## Density of states near the Fermi level and work function for a set of films with (110) faces

Below, 14 films with (110) faces are listed together with their density of states near the Fermi level and work function. All values were computed in GPAW with rSCAN. The crystal structures used here had previously been relaxed with PBE.

| crystal | crystal structure | film | DOS within 0.2 eV of the Fermi level (states/eV per atom) | work function (eV) |
|---|---|---|---|---|
| HfTaNbC3(110) | I4mm | 4.5 Å | 0.37 | 3.260 |
| ZrNbCN(110) | P4/mmm | 9.1 Å | 0.39 | 2.994 |
| VAu4(110) | I4/m | 4.6 Å | 0.48 | 4.999 |
| WMoSi4(110) | Cmme | 5.9 Å | 0.41 | 4.982 |
| ZnCu(110) | – | 8 Å, Cu at the surface | 0.34 | 4.768 |
| YSc2Cu3(110) | – | 7 Å, Sc at the surface | 0.94 | 3.595 |
| Al2Pt(110) | antifluorite | 12.6 Å | 0.41 | 4.633 |
| Ta(110) | bcc | 11.7 Å | 1.27 | 4.918 |
| NbC(110) | zinc blende | 8.6 Å | 0.34 | 4.080 |
| WSiGe(110) | – | 12 Å, Ge at the surface | 0.57 | 4.425 |
| ZnCu4(110) | I4/m | 12.3 Å | 0.30 | 4.399 |
| LiAg(110) | CsCl type | 13.5 Å | 0.30 | 3.640 |
| NiSi(110) | Pmmn | 8.9 Å | 0.24 | 4.915 |
| Zn2CuAg(110) | – | 8 Å, Ag at the surface | 0.36 | 4.602 |

The density of states near the Fermi level shows no systematic dependence on the work function for these crystals. For WMoSi4(110) and Ta(110), the work function is almost the same (4.982 eV versus 4.918 eV), whereas the density of states near the Fermi level differs clearly (0.41 states/eV per atom versus 1.27 states/eV per atom). Ta(110) and NiSi(110) mark the two ends of the density of states near the Fermi level range, at 1.27 states/eV per atom and 0.24 states/eV per atom respectively.